For 8 crystals that contain mercury, the table reports the volume per atom and density of states near the Fermi level. These are calculated values: GPAW 26.7.0 was used with PBE throughout.

| crystal | structure | volume per atom (Å³) | DOS within 0.2 eV of the Fermi level (states/eV per atom) |
|---|---|---|---|
| Hg3Te2Se | C222 | 30.932 | 0.037 |
| ZnHgTeS | R3m | 28.027 | 0.057 |
| Hg2PBr | P3m1 | 27.321 | 0.277 |
| NaHg4As3 | P4/mmm | 25.300 | 0.301 |
| CaLi4HgSn2 | R-3m | 21.062 | 0.354 |
| HgSnTeS | P4/mmm | 27.272 | 0.386 |
| Hg2BiBr | P3m1 | 34.645 | 0.399 |
| NaLiHg2Te2 | P-3m1 | 28.211 | 0.426 |

Knowing the density of states near the Fermi level of a crystal in this set does not tell you much about its volume per atom. Of all crystals in the table, NaLiHg2Te2 has the highest density of states near the Fermi level (0.426 states/eV per atom) and Hg3Te2Se the lowest (0.037 states/eV per atom).